Here we look at 7 films with (100) faces. The table shows their ionisation energy and mean nearest-neighbour distance. We calculated these values with r2SCAN, using VASP.

| crystal | crystal structure | film | ionisation energy (eV) | mean nearest-neighbour distance (Å) |
|---|---|---|---|---|
| InI(100) | Cmcm | 4.7 Å | 5.598 | 3.21 |
| CdHg4Te5(100) | I-4m2 | 9.2 Å | 5.194 | 2.78 |
| BaZrS3(100) | Pnma | 7.1 Å | 6.217 | 2.57 |
| Al2InSbAs2(100) | Imm2 | 8.4 Å | 5.161 | 2.51 |
| ZrO2(100) | Pca2_1 | 7.9 Å | 7.604 | 2.03 |
| HfSnO4(100) | Cmmm | 13.5 Å | 7.761 | 2.02 |
| SnO2(100) | Pbcn | 7.1 Å | 8.303 | 2.01 |

Let us start with the ionisation energy. SnO2(100) has the highest ionisation energy in the table, at 8.303 eV. Al2InSbAs2(100) has the lowest, at 5.161 eV. A pattern appears when we sort by ionisation energy. As the ionisation energy becomes higher, the mean nearest-neighbour distance mostly becomes smaller. Some crystals may break the pattern. Take InI(100) and Al2InSbAs2(100) as a counterexample. Their ionisation energy values are 5.598 eV and 5.161 eV. Their mean nearest-neighbour distance values are 3.21 Å and 2.51 Å. So InI(100) has the higher ionisation energy, but its mean nearest-neighbour distance is larger. The table contains 3 crystals that contain oxygen. For these, the mean ionisation energy comes to 7.889 eV. For all others it comes to 5.542 eV.